# Calculated gap between filled and empty levels and maximum shift of a host atom for point defects in crystals that contain zirconium

We calculate the gap between filled and empty levels and maximum shift of a host atom of 7 point defects in crystals that contain zirconium with PBEsol in VASP 6.6.1 and collect the values in the table below.

| crystal | crystal structure | defect | gap between filled and empty levels (eV) | max. shift of a host atom (Å) |
|---|---|---|---|---|
| Ba2ZrSnO6 | P4/mmm | H interstitial, cell of 31 atoms | 0.0 | 0.28 |
| ZrTi3O8 | Cmmm | Zr-on-Ti antisite (site 2 of 2), cell of 24 atoms | 2.1 | 0.13 |
| ZrHfGe2O8 | I-4 | Zr-on-Ge antisite (site 2 of 2), cell of 24 atoms | 4.1 | 0.19 |
| Zr2HfTiO8 | Cmm2 | H interstitial, cell of 25 atoms | 0.0 | 0.32 |
| ZrGeO4 | Cmmm | Zr-on-Ge antisite, cell of 24 atoms | 2.1 | 0.26 |
| ZrHfTi2O8 | I-4m2 | Hf-on-Ti antisite (site 2 of 2), cell of 36 atoms | 3.6 | 0.11 |
| ZrSi3GeSnN8 | R3m | N vacancy (next to 3 Si and 1 Sn), cell of 27 atoms | 0.0 | 0.23 |

In most pairs of crystals, the one with the larger gap between filled and empty levels has the smaller maximum shift of a host atom. The Zr-on-Ge antisite in ZrHfGe2O8 breaks the pattern relative to the Zr-on-Ti antisite in ZrTi3O8. Its gap between filled and empty levels is larger (4.1 eV against 2.1 eV), and still its maximum shift of a host atom is larger (0.19 Å against 0.13 Å). The maximum shift of a host atom peaks at 0.32 Å for the H interstitial in Zr2HfTiO8 and bottoms out at 0.11 Å for the Hf-on-Ti antisite in ZrHfTi2O8.